We report the heat capacity at 300 K, linear thermal expansion coefficient at 300 K, entropy at 298 K and formation energy of 8 crystals that contain carbon. All values were computed with PBEsol in VASP 6.6.1.

```
crystal   structure  isobaric heat capacity at 300 K (J/(K·mol of atoms))  linear thermal expansion at 300 K (×10⁻⁶/K)  entropy at 298 K (J/(K·mol of atoms))  formation energy (eV/atom)
ZrTi2C3        Immm                                                  18.1                                         5.86                                   14.4                       -0.85
HfTi3C4       Pm-3m                                                  17.9                                         5.85                                   14.2                       -0.89
Hf2CN        P4/mmm                                                  19.4                                         5.64                                   20.3                       -1.57
Zr2TaC2N      P-3m1                                                  19.2                                         5.44                                   18.3                       -1.24
HfNb3C4       Pm-3m                                                  18.7                                         5.41                                   17.4                       -0.75
NbC       NiAs type                                                  18.8                                         5.34                                   17.5                       -0.54
HfTa3C4      P4/mmm                                                  18.8                                         5.33                                   20.4                       -0.77
TaNbC2       P4/mmm                                                  18.6                                         5.26                                   18.6                       -0.66
```

In most cases, the crystals with a higher formation energy have a smaller linear thermal expansion coefficient at 300 K. The trend does not hold for ZrTi2C3 and Hf2CN. ZrTi2C3 has a formation energy of -0.85 eV/atom, which is higher than the -1.57 eV/atom of Hf2CN. Its linear thermal expansion coefficient at 300 K of 5.86 ×10⁻⁶/K is still larger than the 5.64 ×10⁻⁶/K of Hf2CN. The 3 crystals that contain niobium have a mean formation energy of -0.65 eV/atom. The remaining crystals average -1.06 eV/atom.